Table of densities of states near the Fermi level for crystals of two elements

The table below lists the densities of states near the Fermi level of 9 crystals of two elements, as I calculated them with revPBE in SIESTA. For the structures I relied on a prior relaxation with PBEsol. Unlike the other columns, the mean atomic mass comes from the formula, not from the calculations.

```json
[
  {"crystal": "ScN (rock salt)", "mean atomic mass (u)": 29, "DOS within 0.2 eV of the Fermi level (states/eV per atom)": 0.02},
  {"crystal": "Al2Cu (I4/mcm)", "mean atomic mass (u)": 39, "DOS within 0.2 eV of the Fermi level (states/eV per atom)": 0.34},
  {"crystal": "Co2C (Pnnm)", "mean atomic mass (u)": 43, "DOS within 0.2 eV of the Fermi level (states/eV per atom)": 0.87},
  {"crystal": "Ga4Ru3 (C2/m)", "mean atomic mass (u)": 83, "DOS within 0.2 eV of the Fermi level (states/eV per atom)": 0.75},
  {"crystal": "HfN (rock salt)", "mean atomic mass (u)": 96, "DOS within 0.2 eV of the Fermi level (states/eV per atom)": 0.29},
  {"crystal": "Na4Au3 (Cmmm)", "mean atomic mass (u)": 98, "DOS within 0.2 eV of the Fermi level (states/eV per atom)": 0.25},
  {"crystal": "PtGe2 (Pnnm)", "mean atomic mass (u)": 113, "DOS within 0.2 eV of the Fermi level (states/eV per atom)": 0.34},
  {"crystal": "RhTe2 (Pnnm)", "mean atomic mass (u)": 119, "DOS within 0.2 eV of the Fermi level (states/eV per atom)": 0.73},
  {"crystal": "W6Mo (C2/m)", "mean atomic mass (u)": 171, "DOS within 0.2 eV of the Fermi level (states/eV per atom)": 0.47}
]
```

No crystal here has a density of states near the Fermi level above that of Co2C (0.87 states/eV per atom) or below that of ScN (0.02 states/eV per atom). Knowing the density of states near the Fermi level of a crystal in this table tells little about its mean atomic mass.